The table below lists the mean nearest-neighbour distance and density of states near the Fermi level of 10 crystals of space group Pmm2 that contain germanium, which I calculated with PBE in VASP 6.6.1. I keep in mind that calculations like these say nothing about whether each crystal can be made, and some exist only on paper.

```
crystal      mean nearest-neighbour distance (Å)  DOS within 0.2 eV of the Fermi level (states/eV per atom)
VWGe2                                     2.5889                                                      0.733
NbGeSnC                                   2.2363                                                      0.604
CoPtSiGe                                  2.3880                                                      0.585
Pt2SiGe                                   2.5297                                                      0.543
TiNbGe2                                   2.7436                                                      0.525
ZrTi3Si2Ge2                               2.6446                                                      0.497
Ta2WSi4Ge                                 2.6346                                                      0.494
RbLaAl2Ge2                                2.7970                                                      0.482
SiGe2C                                    2.0829                                                      0.230
ZnGeSeS                                   2.4819                                                      0.080
```

I get the highest density of states near the Fermi level for VWGe2, at 0.733 states/eV per atom, and the lowest density of states near the Fermi level for ZnGeSeS, at 0.080 states/eV per atom. There is no clear tendency linking density of states near the Fermi level and mean nearest-neighbour distance among these entries.